### Electron affinity, layer spacing and effective hole mass of sheets that contain molybdenum

The following table contains electron affinity, layer spacing and effective hole mass for 10 sheets that contain molybdenum. The values were calculated with VASP 6.6.1 at the r2SCAN+D3(BJ) level.

| crystal | form | electron affinity (eV) | layer spacing (Å) | hole mass (mₑ) |
|---|---|---|---|---|
| ZrMo2O8 | 2 layers | 5.6 | 6.021 | 4.92 |
| CdMoTeO6 | 2 layers | 4.8 | 9.065 | 3.66 |
| WMoTe2S2 | 3 layers | 3.9 | 6.897 | 2.55 |
| Mo2TeSe2S | 2 layers | 4.1 | 7.039 | 1.83 |
| WMoSe4 | 2 layers | 3.9 | 6.549 | 1.28 |
| WMoTeSe3 | 2 layers | 3.7 | 6.564 | 1.11 |
| MoS2 | 2 layers | 4.3 | 6.169 | 1.02 |
| MoSe2 | 3 layers | 4.1 | 6.462 | 1.01 |
| WMoS4 | 2 layers | 4.2 | 6.205 | 0.99 |
| MoTeSe | 4 layers | 4.5 | 6.755 | 0.81 |

Within this set of crystals, the layer spacing shows no evident dependence on the electron affinity. The layer spacing ranges from 6.021 Å for ZrMo2O8 to 9.065 Å for CdMoTeO6.